## Maximum atomic spin moment and gap between filled and empty levels of point defects in crystals that contain oxygen

This table covers 8 point defects in crystals that contain oxygen and gives maximum atomic spin moment and gap between filled and empty levels for each. The values come from DD-r2SCANH calculations run in the unnamed code. All crystal structures had been relaxed with HSE06 before these calculations.

| crystal | crystal structure | defect | max. spin moment of an atom (μB) | gap between filled and empty levels (eV) |
|---|---|---|---|---|
| Li2O | antifluorite | Hg-doped, cell of 48 atoms | 0.166 | 3.1 |
| HfNb3O6 | R-3 | As-doped, cell of 40 atoms | 0.218 | 1.3 |
| HfSiO4 | I4_1/amd | Rh-doped, cell of 48 atoms | 0.661 | 3.2 |
| La2MgHfO6 | P2_1/c | N-doped, cell of 40 atoms | 0.732 | 3.5 |
| LaVO4 | P2_1/c | Hf-doped, cell of 24 atoms | 0.811 | 3.5 |
| LiO | P6_3/mmc | Co-doped, cell of 72 atoms | 1.938 | 4.5 |
| GeO2 | P3_121 | Mn-doped, cell of 27 atoms | 2.623 | 5.2 |
| Y2Si2O7 | C2/m | Fe-doped, cell of 33 atoms | 3.477 | 3.7 |

No crystal in the table exceeds Fe-doped Y2Si2O7 in maximum atomic spin moment, at 3.477 μB. None falls below Hg-doped Li2O, at 0.166 μB. Sort the rows by maximum atomic spin moment, and the gap between filled and empty levels mostly rises along with it. As-doped HfNb3O6 breaks the tendency. With 0.218 μB, its maximum atomic spin moment is larger than the 0.166 μB of Hg-doped Li2O. Its gap between filled and empty levels of 1.3 eV is smaller than the 3.1 eV of Hg-doped Li2O.